The band gap, volume per atom and density of crystals of four elements, calculated

For 13 crystals of four elements, the table shows band gap, volume per atom and density. These are results of PBE+U calculations run in the unnamed plane-wave code. Mean atomic mass is not a calculated result. It follows from the formula.

```json
[
  {"crystal": "Li3InCo2O6", "structure": "C2/m", "band gap (eV)": 2.61, "volume per atom (Å³)": 9.303, "density (g/cm³)": 5.198, "mean atomic mass (u)": 29.1},
  {"crystal": "Zr2TiSiO8", "structure": "Cmm2", "band gap (eV)": 2.35, "volume per atom (Å³)": 11.143, "density (g/cm³)": 4.798, "mean atomic mass (u)": 32.2},
  {"crystal": "ZnAlGaO4", "structure": "Imma", "band gap (eV)": 3.15, "volume per atom (Å³)": 10.284, "density (g/cm³)": 5.215, "mean atomic mass (u)": 32.3},
  {"crystal": "ScAlCu2O4", "structure": "P-3m1", "band gap (eV)": 2.55, "volume per atom (Å³)": 11.786, "density (g/cm³)": 4.632, "mean atomic mass (u)": 32.9},
  {"crystal": "ScGaCu2O4", "structure": "P-3m1", "band gap (eV)": 1.50, "volume per atom (Å³)": 12.310, "density (g/cm³)": 5.156, "mean atomic mass (u)": 38.2},
  {"crystal": "MgTaVO6", "structure": "Amm2", "band gap (eV)": 2.28, "volume per atom (Å³)": 16.222, "density (g/cm³)": 4.006, "mean atomic mass (u)": 39.1},
  {"crystal": "Sr2ZrTiO6", "structure": "P4/mmm", "band gap (eV)": 2.36, "volume per atom (Å³)": 13.464, "density (g/cm³)": 5.061, "mean atomic mass (u)": 41.0},
  {"crystal": "GaInCu2O4", "structure": "P-3m1", "band gap (eV)": 0.83, "volume per atom (Å³)": 12.877, "density (g/cm³)": 6.055, "mean atomic mass (u)": 47.0},
  {"crystal": "Ba2ZrTiO6", "structure": "P4/mmm", "band gap (eV)": 2.47, "volume per atom (Å³)": 14.060, "density (g/cm³)": 6.020, "mean atomic mass (u)": 51.0},
  {"crystal": "Ba2TiSnO6", "structure": "P4/mmm", "band gap (eV)": 2.18, "volume per atom (Å³)": 13.790, "density (g/cm³)": 6.469, "mean atomic mass (u)": 53.7},
  {"crystal": "TiAlBi2O6", "structure": "P4/mmm", "band gap (eV)": 0.00, "volume per atom (Å³)": 11.853, "density (g/cm³)": 8.249, "mean atomic mass (u)": 58.9},
  {"crystal": "Ba2ZrHfO6", "structure": "P4/mmm", "band gap (eV)": 3.29, "volume per atom (Å³)": 14.995, "density (g/cm³)": 7.091, "mean atomic mass (u)": 64.0},
  {"crystal": "Ba2HfNbO6", "structure": "P4/mmm", "band gap (eV)": 0.00, "volume per atom (Å³)": 14.448, "density (g/cm³)": 7.379, "mean atomic mass (u)": 64.2}
]
```

On the whole, the volume per atom is larger where the mean atomic mass is higher. TiAlBi2O6 goes against this. Its mean atomic mass is higher than that of MgTaVO6 (58.9 u against 39.1 u), yet its volume per atom is smaller (11.853 Å³ against 16.222 Å³). The volume per atom ranges from 9.303 Å³ for Li3InCo2O6 to 16.222 Å³ for MgTaVO6. Among the crystals, the 4 that contain barium average 14.323 Å³ in volume per atom. The others average 12.138 Å³.